Results for point defects in crystals that contain oxygen: gap between filled and empty levels and maximum atomic spin moment

Each of the 9 point defects in crystals that contain oxygen in the table has its gap between filled and empty levels and maximum atomic spin moment listed, as calculated with HSEsol in the unnamed plane-wave code. The geometries were taken from an earlier relaxation with PBE.

```json
[
  {"crystal": "HfTiO4", "crystal structure": "C2/m", "defect": "Hf vacancy, cell of 35 atoms", "gap between filled and empty levels (eV)": 1.280, "max. spin moment of an atom (μB)": 0.49},
  {"crystal": "SrFe2P4O14", "crystal structure": "P-1", "defect": "Ge-doped, cell of 42 atoms", "gap between filled and empty levels (eV)": 0.124, "max. spin moment of an atom (μB)": 4.09},
  {"crystal": "NaLiCr2O4", "crystal structure": "P-1", "defect": "Pb-doped, cell of 32 atoms", "gap between filled and empty levels (eV)": 0.949, "max. spin moment of an atom (μB)": 2.50},
  {"crystal": "MgHfSi2O7", "crystal structure": "C2", "defect": "B-doped, cell of 33 atoms", "gap between filled and empty levels (eV)": 1.836, "max. spin moment of an atom (μB)": 0.49},
  {"crystal": "HfCdO3", "crystal structure": "Cm", "defect": "Hf vacancy (7-fold site), cell of 29 atoms", "gap between filled and empty levels (eV)": 0.791, "max. spin moment of an atom (μB)": 0.62},
  {"crystal": "In4AsPO10", "crystal structure": "P1", "defect": "In vacancy (site 4 of 4), cell of 31 atoms", "gap between filled and empty levels (eV)": 0.659, "max. spin moment of an atom (μB)": 0.09},
  {"crystal": "TaNbO5", "crystal structure": "P2_1/m", "defect": "N-doped, cell of 28 atoms", "gap between filled and empty levels (eV)": 2.579, "max. spin moment of an atom (μB)": 0.61},
  {"crystal": "ZrHf3O8", "crystal structure": "P1", "defect": "P-doped, cell of 24 atoms", "gap between filled and empty levels (eV)": 1.698, "max. spin moment of an atom (μB)": 0.39},
  {"crystal": "Mg4ZnO5", "crystal structure": "R-3m", "defect": "N-doped, cell of 40 atoms", "gap between filled and empty levels (eV)": 0.000, "max. spin moment of an atom (μB)": 0.56}
]
```

The gaps between filled and empty levels do not follow the maximum atomic spin moments in any recognisable pattern. For the gap between filled and empty levels, the two ends of the table are N-doped Mg4ZnO5 at 0.000 eV and N-doped TaNbO5 at 2.579 eV.